# Crystals of space group P3m1 that contain sulfur: lattice parameter a and formation energy

We calculate the lattice parameter a and formation energy of 15 crystals of space group P3m1 that contain sulfur with optB88-vdW, using CP2K, and collect the results in the table below. Unlike the other values, the mean atomic mass follows directly from the formula.

| crystal | a (Å) | mean atomic mass (u) | formation energy (eV/atom) |
|---|---|---|---|
| NbWSeS3 | 3.30 | 75.3 | −1.051 |
| TiWSeS3 | 3.30 | 67.8 | −1.106 |
| MoSeS | 3.30 | 69.0 | −0.612 |
| W4TeSe4S3 | 3.32 | 106.3 | −0.623 |
| Mo4TeSe4S3 | 3.33 | 77.0 | −0.708 |
| TiSeS | 3.49 | 53.0 | −1.390 |
| Mo2Te3S | 3.50 | 101.1 | −0.363 |
| TiSnSeS3 | 3.58 | 57.0 | −0.693 |
| Hf2MoSnS8 | 3.59 | 69.0 | −1.208 |
| Zr2MoSnS8 | 3.61 | 54.5 | −1.171 |
| NbSnSe3S | 3.64 | 80.1 | −0.471 |
| Pt4Se5S3 | 3.71 | 105.9 | −0.428 |
| ZrSeS | 3.74 | 67.4 | −1.622 |
| Al4TeSeS2 | 3.78 | 47.3 | −0.879 |
| Sn5Se7S3 | 3.89 | 82.8 | −0.339 |

For formation energy, the values run between −1.622 eV/atom for ZrSeS and −0.339 eV/atom for Sn5Se7S3. As a rule, where the mean atomic mass is higher, the formation energy is higher too.

Compare Hf2MoSnS8 with Al4TeSeS2: Hf2MoSnS8 has the higher mean atomic mass, 69.0 u against 47.3 u, while its formation energy of −1.208 eV/atom is lower than the −0.879 eV/atom of Al4TeSeS2. TiWSeS3 and ZrSeS have nearly the same mean atomic mass (67.8 u and 67.4 u), but clearly different formation energies (−1.106 eV/atom and −1.622 eV/atom).